Calculations with SevenNet-l3i5 in SevenNet 0.13.0 give the bulk modulus and Debye temperature of the 7 crystals of space group Amm2 listed in the table below.

| crystal | bulk modulus (GPa) | elastic Debye temperature (K) |
|---|---|---|
| Sc2AlGaAs4 | 52.1 | 149.8 |
| Ba2AlAs | 23.3 | 181.9 |
| Al2In2As3P | 58.2 | 289.8 |
| HfTiPb2O6 | 113.1 | 303.1 |
| AlFe3Ni3Sb | 158.9 | 344.5 |
| Cr3Rh5 | 229.5 | 346.1 |
| Al4AsP3 | 82.0 | 453.9 |

The bulk modulus spans a range from 23.3 GPa for Ba2AlAs up to 229.5 GPa for Cr3Rh5. Crystals with a higher Debye temperature tend to have a higher bulk modulus as well, though the rule is not without exceptions. Compare Al4AsP3 with AlFe3Ni3Sb. The Debye temperature is 453.9 K for Al4AsP3 and 344.5 K for AlFe3Ni3Sb, so that of Al4AsP3 is higher. Even so, the bulk modulus of Al4AsP3, 82.0 GPa, is lower than that of AlFe3Ni3Sb, 158.9 GPa. Taking the 4 crystals that contain arsenic on their own, we find a mean bulk modulus of 53.9 GPa. For the remaining crystals the mean is 167.2 GPa.